Films that contain oxygen: electron affinity, minimum direct gap and ionisation energy

Listed are 16 films that contain oxygen. For each, electron affinity, minimum direct gap and ionisation energy were calculated with PBE, using SIESTA 5.4.2. Structure relaxation was carried out with r2SCAN prior to the calculations reported here.

| crystal | crystal structure | film | electron affinity (eV) | minimum direct gap (eV) | ionisation energy (eV) |
|---|---|---|---|---|---|
| MgSb2O6(100) | P4_2/mnm | 7.1 Å | 6.20 | 1.873 | 8.072 |
| ZrGeO4(100) | Cmmm | 6.5 Å | 6.10 | 1.647 | 7.751 |
| GeO2(110) | rutile | 15.6 Å | 6.16 | 1.483 | 7.639 |
| AlGaO3(010) | Cc | 5.6 Å | 3.78 | 3.217 | 6.975 |
| LaTaSiGeO8(100) | I-4m2 | 10.4 Å | 4.23 | 2.590 | 6.738 |
| MoPbO4(001) | I4_1/a | 9.0 Å | 4.17 | 2.667 | 6.700 |
| HfSiO4(010) | Cmmm | 9.8 Å | 5.58 | 1.135 | 6.670 |
| NaBrO3(001) | P2_13 | 13.3 Å | 2.09 | 4.430 | 6.518 |
| ScAlO3(11-20) | R3c | 5.1 Å | 2.71 | 3.573 | 6.287 |
| ZrHfO4(001) | P-42_1m | 6.4 Å | 2.07 | 3.999 | 6.033 |
| KNO3(11-20) | R3m | 11.0 Å | 2.88 | 2.908 | 5.785 |
| MgZn3Cd2O6(10-10) | P31m | 10.2 Å | 4.37 | 1.245 | 5.619 |
| MgO(110) | zinc blende | 6.5 Å | 2.34 | 3.194 | 5.282 |
| Ca2PbO4(010) | Pbam | 14.6 Å | 3.10 | 1.829 | 4.736 |
| ZrTiO4(001) | P2_1 | 5.1 Å | 1.63 | 2.816 | 4.262 |
| LaY3O6(11-20) | P3m1 | 7.4 Å | 0.82 | 3.279 | 4.034 |

In most cases, the larger the minimum direct gap, the smaller the electron affinity. MgSb2O6(100) and MgZn3Cd2O6(10-10) do not follow this tendency. The minimum direct gap of MgSb2O6(100) is larger (1.873 eV vs. 1.245 eV), yet its electron affinity is larger than that of MgZn3Cd2O6(10-10) (6.20 eV vs. 4.37 eV). Of all entries, MgSb2O6(100) has the largest electron affinity, at 6.20 eV, and LaY3O6(11-20) the smallest, at 0.82 eV. With minimum direct gap values of 3.217 eV and 3.279 eV, AlGaO3(010) and LaY3O6(11-20) are close in minimum direct gap. Their electron affinity differs clearly: 3.78 eV against 0.82 eV.